For 12 crystals that contain copper, the volume per atom, formation energy and density were calculated with PBE. The calculations were performed with VASP 6.6.1, and the results are collected in the table.

| crystal | structure | volume per atom (Å³) | formation energy (eV/atom) | density (g/cm³) |
|---|---|---|---|---|
| CuAg2Ir3 | P3m1 | 15.2 | 0.2038 | 15.63 |
| CuPt | I4_1/amd | 14.0 | -0.0975 | 15.34 |
| Al3CuPtIr | P4mm | 14.0 | -0.6921 | 10.55 |
| In2Cu9Au | P3m1 | 14.8 | 0.1883 | 9.36 |
| Ni2CuSn | P4/mmm | 13.6 | -0.0736 | 9.16 |
| CuAgSn | I4/mmm | 19.0 | 0.0402 | 8.44 |
| Mn3Cu3Sn2 | Amm2 | 14.8 | 0.1117 | 8.31 |
| In2Cu | I4/mmm | 21.1 | 0.1006 | 7.70 |
| InCu2N | Cmcm | 17.7 | 0.4006 | 6.02 |
| NbCuO3 | R3c | 11.4 | -1.9187 | 5.96 |
| Cu4SiSnO8 | P2/m | 10.7 | -1.0676 | 5.87 |
| Cu2SeS3 | Pm | 17.6 | -0.0873 | 4.76 |

The formation energy ranges from -1.9187 eV/atom for NbCuO3 to 0.4006 eV/atom for InCu2N. Where the volume per atom is larger, the formation energy is mostly higher too. This trend is not followed by CuAgSn and CuAg2Ir3. For CuAgSn, the volume per atom is 19.0 Å³ and the formation energy is 0.0402 eV/atom, while for CuAg2Ir3 they are 15.2 Å³ and 0.2038 eV/atom. Thus the volume per atom of CuAgSn is larger, but its formation energy is lower.